Below are 8 films with (100) faces with their density of states near the Fermi level and work function, as calculated using the unnamed code with HSE06. Relaxation of the crystal structures had been carried out with r2SCAN beforehand.

| crystal | crystal structure | film | DOS within 0.2 eV of the Fermi level (states/eV per atom) | work function (eV) |
|---|---|---|---|---|
| TaMoO4(100) | Cmmm | 13.9 Å | 0.343 | 4.15 |
| Sr2AlO4(100) | I4/mmm | 9.4 Å | 0.571 | 5.48 |
| ZrNi2Si2(100) | I4/mmm | 5.6 Å | 0.512 | 4.56 |
| Ni4Mo(100) | I4/m | 8.5 Å | 0.513 | 4.78 |
| Al3Ru4Mo(100) | I4/mmm | 8.5 Å | 0.464 | 4.82 |
| CaNiGe(100) | P4/nmm | 10.3 Å | 0.538 | 3.25 |
| Ta8Pd(100) | I4/mmm | 14.4 Å | 0.715 | 3.84 |
| Ba2Cu3O5(100) | Cmmm | 5.9 Å | 0.215 | 3.62 |

Of all entries, Ta8Pd(100) has the highest density of states near the Fermi level at 0.715 states/eV per atom, while Ba2Cu3O5(100) has the lowest at 0.215 states/eV per atom. Across these crystals, work function shows no clear dependence on density of states near the Fermi level. For the 3 entries that contain oxygen, the mean density of states near the Fermi level comes to 0.376 states/eV per atom. For the rest it is 0.548 states/eV per atom.